Formation energy and density in a set of crystals that contain molybdenum

Calculations with PBEsol, run in the unnamed plane-wave code, provide the formation energy and density of the 13 crystals that contain molybdenum listed below. The mean atomic mass is not a result of the calculations but follows directly from the chemical formula.

| crystal | formation energy (eV/atom) | density (g/cm³) | mean atomic mass (u) |
|---|---|---|---|
| K2TiMoO6 (Amm2) | −2.357 | 4.2 | 31.8 |
| ZnMoO4 (I4_1/a) | −1.755 | 5.6 | 37.6 |
| ZrTiMo2Si8 (Pm) | −0.458 | 5.3 | 46.3 |
| WMoO6 (P2_1) | −2.090 | 5.7 | 47.0 |
| SrMgMoPbO6 (I-4) | −2.300 | 6.9 | 51.1 |
| W3MoO12 (P4) | −2.140 | 6.4 | 52.5 |
| TaV2MoSi4 (Pmm2) | −0.351 | 7.3 | 61.4 |
| PdMoSi2 (P2_1) | −0.487 | 7.7 | 64.6 |
| TaNbMo4P6 (Cm) | −0.850 | 8.0 | 70.3 |
| WMoSi3Ge (P4mm) | −0.421 | 8.8 | 72.8 |
| TaMoC2 (R-3m) | −0.303 | 11.8 | 75.2 |
| NbMo2 (cubic Laves) | 0.107 | 9.4 | 94.9 |
| Ta2WMo (Heusler) | −0.141 | 16.2 | 160.4 |

At the upper end of the range of densities stands Ta2WMo with 16.2 g/cm³, and at the lower end K2TiMoO6 with 4.2 g/cm³. A higher density is usually accompanied by a higher mean atomic mass in this table. An exception is ZnMoO4 compared with ZrTiMo2Si8. Its density is higher: 5.6 g/cm³ versus 5.3 g/cm³. Its mean atomic mass is lower: 37.6 u versus 46.3 u. ZrTiMo2Si8 has heavier atoms than ZnMoO4 yet is less dense. The larger volume per atom, 14.6 Å³ against 11.1 Å³, accounts for this. The 4 crystals that contain tantalum have a mean density of 10.8 g/cm³, compared with 6.7 g/cm³ for the others.